Using UPET with PET-MAD-S 1.6, I obtained maximum zone-centre phonon frequency without LO shift and density for 14 crystals that contain sulfur. These are listed in the table.

```
crystal      structure  max. phonon at Γ, no LO shift (cm⁻¹)  density (g/cm³)
TiCdCu2S4        I-42m                                   398             4.31
Zn4PbS5          I-4m2                                   321             4.73
Zn5SeS4            R3m                                   332             4.39
Zn3As2S2Cl8       C2/m                                   399             2.76
Zn4HgS5          I-4m2                                   318             4.98
Cu3AsS3            R3c                                   363             4.77
Pt2TeSe2S           Cm                                   281             8.65
Cu2SiSeS2         Imm2                                   523             4.45
Ba2Cu2CS         P-6m2                                   301             5.96
Zn4TeSe2S           Pm                                   282             5.15
IrSbS           Pmn2_1                                   336             9.82
MgInS2I           P2/m                                   354             4.08
HfMoS5            I4mm                                   500             2.98
Al4SeS3             Pm                                   472             2.46
```

In most cases a higher maximum zone-centre phonon frequency without LO shift goes along with a lower density. An exception is Cu3AsS3: its maximum zone-centre phonon frequency without LO shift (363 cm⁻¹) is higher than that of Zn5SeS4 (332 cm⁻¹), yet its density (4.77 g/cm³) is higher than that of Zn5SeS4 (4.39 g/cm³).